The table lists the maximum gap near the Fermi level and substitution energy of 8 point defects in crystals that contain beryllium, as calculated with r2SCAN in the unnamed plane-wave code.

| crystal | crystal structure | defect | max. gap near the Fermi level (eV) | substitution energy (eV) |
|---|---|---|---|---|
| BeTe | wurtzite | Bi-doped, cell of 36 atoms | 2.25 | 2.5 |
| BeCdGe2As4 | I-4 | In-doped, cell of 40 atoms | 0.60 | 0.3 |
| Zn5Be2Se3S4 | R3m | Sb-doped, cell of 42 atoms | 1.55 | 3.1 |
| BeCdSn2As4 | I-42m | Mg-doped, cell of 40 atoms | 0.23 | −0.4 |
| BeSnAs2 | I-42d | Ge-doped, cell of 32 atoms | 0.88 | 0.2 |
| BeAg2SnS4 | I-4 | Ge-doped, cell of 32 atoms | 1.53 | 0.2 |
| BeSe | zinc blende | Ag-doped, cell of 54 atoms | 2.69 | 3.0 |
| Na2Be2O3 | P2_1/c | Ag-doped, cell of 28 atoms | 3.77 | 3.0 |

Crystals with a higher substitution energy tend to have a larger maximum gap near the Fermi level as well. One departure is seen for In-doped BeCdGe2As4, whose substitution energy of 0.3 eV is higher than the 0.2 eV of Ge-doped BeAg2SnS4, while its maximum gap near the Fermi level of 0.60 eV is smaller than the 1.53 eV of Ge-doped BeAg2SnS4. Only neutral defects are considered, and the exchange of atoms is taken to be with the pure elements.